Table of mean nearest-neighbour distance and surface energy for films that contain gold

The table below holds mean nearest-neighbour distance and surface energy for 11 films that contain gold. All values were calculated with PET-MAD-S 1.6 using UPET.

```
crystal          crystal structure    film  mean nearest-neighbour distance (Å)  surface energy (J/m²)
LiGaAu(110)           half-Heusler  14.9 Å                                2.571                  0.627
AlGaAu(110)           half-Heusler   6.4 Å                                2.599                  1.085
TlAuSe2(100)                 I-4m2   5.5 Å                                2.611                  0.144
CuAu2(0001)                  P-3m1   6.7 Å                                2.642                  0.710
CuAuSnBi(11-20)               P3m1   6.7 Å                                2.674                  0.664
MgAu(110)                CsCl type   4.7 Å                                2.769                  0.974
Mg5Au(10-10)                   R32   9.3 Å                                2.772                  0.711
AuSn(10-10)              NiAs type   7.5 Å                                2.792                  0.671
AgAu(11-20)                WC type   8.6 Å                                2.794                  1.049
InAu3(100)                    Pmmn   9.4 Å                                2.943                  0.737
K2Au3(100)                    Immm   7.3 Å                                2.971                  0.431
```

The largest mean nearest-neighbour distance belongs to K2Au3(100) (2.971 Å) and the smallest to LiGaAu(110) (2.571 Å). Surface energy versus mean nearest-neighbour distance: no discernible pattern.